Calculations with PBEsol in VASP provided the density and Grüneisen parameter of the 12 crystals that contain boron in the table.

| crystal | density (g/cm³) | Grüneisen parameter at 300 K |
|---|---|---|
| AlB3P4 (P-43m) | 2.8 | 0.649 |
| AlBPN (P3m1) | 3.0 | 0.678 |
| SrB6 (Pm-3m) | 3.5 | 1.004 |
| Sc3InB (Pm-3m) | 4.3 | 1.185 |
| B2SbAs (R3m) | 5.7 | 0.879 |
| InBAsN (R3m) | 6.0 | 0.963 |
| B6Sb5As (Cm) | 6.0 | 0.829 |
| TiNb2B6 (R-3m) | 6.2 | 1.487 |
| Hf3AlB8 (P6/mmm) | 9.5 | 1.526 |
| LaRh3B (Pm-3m) | 10.1 | 1.833 |
| Hf3TaB8 (P6/mmm) | 11.7 | 1.495 |
| LuRh3B (Pm-3m) | 11.7 | 1.788 |

In general, the Grüneisen parameter is larger where the density is higher. Although the density of B6Sb5As (6.0 g/cm³) is higher than that of SrB6 (3.5 g/cm³), the Grüneisen parameter of B6Sb5As (0.829) is smaller than that of SrB6 (1.004).